# The formation energy and density of crystals of four elements

For this report I calculated the formation energy and density of 9 crystals of four elements, using PBE in VASP, and the results are gathered in the table below. It should be said that the mean atomic mass is taken from the formula and is not an output of the calculations.

```
crystal,structure,formation energy (eV/atom),density (g/cm³),mean atomic mass (u)
SrTi2PbO6,Cmcm,-2.7319,6.5,48.65
V4ZnPbC2,P-6m2,-0.2631,7.8,62.55
AlAgSeS,R3m,-0.5533,4.2,61.47
Li3PSeS3,Ama2,-0.8927,2.3,28.37
Sr3Ru2SnO9,Cmmm,-1.8951,6.2,48.51
Li2PtP2O7,Imma,-1.9691,4.0,31.91
BaCaNb2O6,P4/mmm,-2.8077,5.6,45.92
LaGdSO2,P3m1,-3.1589,6.4,72.04
Sr2MgMoO6,I4/m,-2.6717,5.1,39.15
```

In most cases a higher density goes with a higher mean atomic mass. Sr3Ru2SnO9 and AlAgSeS are a case where the tendency fails, since Sr3Ru2SnO9 has the higher density (6.2 g/cm³ compared with 4.2 g/cm³) but a mean atomic mass that is lower (48.51 u compared with 61.47 u). Because density is the mean atomic mass divided by the volume per atom, the lower density of AlAgSeS follows from its larger volume per atom (24.138 Å³, against 12.992 Å³ for Sr3Ru2SnO9), which outweighs its heavier atoms. SrTi2PbO6 and LaGdSO2 have almost the same density (6.5 g/cm³ and 6.4 g/cm³), but their mean atomic mass differs clearly, at 48.65 u and 72.04 u.